Below are calculated maximum atomic spin moment and gap between filled and empty levels for 10 point defects in crystals that contain oxygen. The method throughout is r2SCAN, and the code is the unnamed code. We did not relax the structures again here. They come from an earlier relaxation with PBEsol.

\begin{tabular}{lrrrr}
\hline
crystal & crystal structure & defect & max. spin moment of an atom (μB) & gap between filled and empty levels (eV) \\
\hline
ScGa2InO6 & R3 & Sc vacancy, cell of 39 atoms & 0.50 & 0.000 \\
NbVO5 & Cc & 10\% N & 0.58 & 0.997 \\
MgCoGeO4 & Imma & Mg-on-Co antisite, cell of 28 atoms & 2.43 & 1.457 \\
Zr3GeO8 & I-42m & V-doped, cell of 24 atoms & 0.90 & 1.313 \\
Cu2O & Pn-3m & O interstitial, cell of 25 atoms & 0.40 & 0.000 \\
ScFeO3 & R32 & Sc vacancy, cell of 39 atoms & 3.80 & 0.883 \\
CsNbWO6 & Imma & Cs vacancy, cell of 35 atoms & 0.16 & 0.000 \\
La5YO9 & Cm & P-doped, cell of 30 atoms & 0.47 & 0.677 \\
YNbO4 & P2/c & Nb vacancy, cell of 23 atoms & 0.88 & 0.000 \\
AlGaCu2O4 & C2/m & Al vacancy, +2.4\% biaxial strain in the (10-10) plane, cell of 31 atoms & 0.29 & 0.000 \\
\hline
\end{tabular}

If you sort by gap between filled and empty levels, you will see the maximum atomic spin moment climb along with it for most of the crystals, though not for every one. Take P-doped La5YO9 (gap between filled and empty levels 0.677 eV, maximum atomic spin moment 0.47 μB) and the Nb vacancy in YNbO4 (gap between filled and empty levels 0.000 eV, maximum atomic spin moment 0.88 μB). The first has the larger gap between filled and empty levels, but its maximum atomic spin moment is smaller, which goes against the trend. Another case is V-doped Zr3GeO8 against the Sc vacancy in ScFeO3. With 1.313 eV, V-doped Zr3GeO8 has a larger gap between filled and empty levels than the Sc vacancy in ScFeO3 with 0.883 eV, and still the maximum atomic spin moment of V-doped Zr3GeO8, 0.90 μB, is smaller than that of the Sc vacancy in ScFeO3, 3.80 μB. No crystal in the table has a maximum atomic spin moment above that of the Sc vacancy in ScFeO3 (3.80 μB) or below that of the Cs vacancy in CsNbWO6 (0.16 μB).